Crystals that contain oxygen compared by volume per atom and density

The chgnet package calculations with CHGNet 0.3.0+D3(BJ) give the volume per atom and density of the 17 crystals that contain oxygen listed here.

| crystal | volume per atom (Å³) | density (g/cm³) |
|---|---|---|
| SnO2 (rutile) | 12.38 | 6.7 |
| MgZn2CdO4 (Amm2) | 13.73 | 5.0 |
| Y2TeO2 (I4/mmm) | 18.72 | 6.0 |
| Ca2ScNbO6 (I4/m) | 12.49 | 4.2 |
| PbO (Pbcm) | 18.88 | 9.8 |
| ZrAl2PbO6 (I-42m) | 10.43 | 7.1 |
| SiGeO4 (Pc) | 14.39 | 3.2 |
| Zr3HfO8 (Amm2) | 11.34 | 7.1 |
| TiGe3O8 (P2/m) | 9.79 | 5.6 |
| KLiBi2O6 (R32) | 13.84 | 6.7 |
| Sr2SnPbO6 (C2/m) | 14.34 | 6.9 |
| Zr2SiSnO8 (I-4m2) | 12.35 | 5.1 |
| Si3GeSeN4O (P1) | 13.17 | 3.9 |
| Ba2TiSnO6 (P4/mmm) | 13.67 | 6.5 |
| Al2O3 (R-3) | 9.00 | 3.8 |
| HfO2 (Pca2_1) | 11.10 | 10.5 |
| Sr2HfSnO6 (P4/m) | 13.60 | 6.9 |

No clear trend links the density to the volume per atom for these crystals. The density in g/cm³ is 1.6605 times the mean atomic mass in u divided by the volume per atom in Å³.